Table of band gap, effective hole mass and formation energy for crystals of space group P3m1

Here are 8 crystals of space group P3m1 with their band gap, effective hole mass and formation energy. The values come from HSE06 calculations run in VASP.

| crystal | band gap (eV) | hole mass (mₑ) | formation energy (eV/atom) |
|---|---|---|---|
| TiSi3O8 | 6.1 | 1.42 | -3.007 |
| Si3SnO8 | 5.2 | 2.13 | -2.494 |
| CdHgSeS | 0.8 | 0.21 | -0.486 |
| Mg2CdHgTe4 | 1.3 | 0.26 | -0.727 |
| MgZn2BeTe4 | 2.6 | 0.36 | -0.638 |
| Al5InP6 | 2.1 | 0.40 | -0.640 |
| SrMg2AsP | 2.0 | 0.31 | -1.091 |
| Mg2ZnCdO4 | 2.3 | 1.19 | -1.989 |

There is a rough trend. A larger band gap usually comes with a larger effective hole mass. TiSi3O8 and Si3SnO8 go against this. TiSi3O8 has the larger band gap of the two (6.1 eV against 5.2 eV), yet its effective hole mass is smaller: 1.42 mₑ against 2.13 mₑ. The effective hole mass runs from 0.21 mₑ for CdHgSeS up to 2.13 mₑ for Si3SnO8.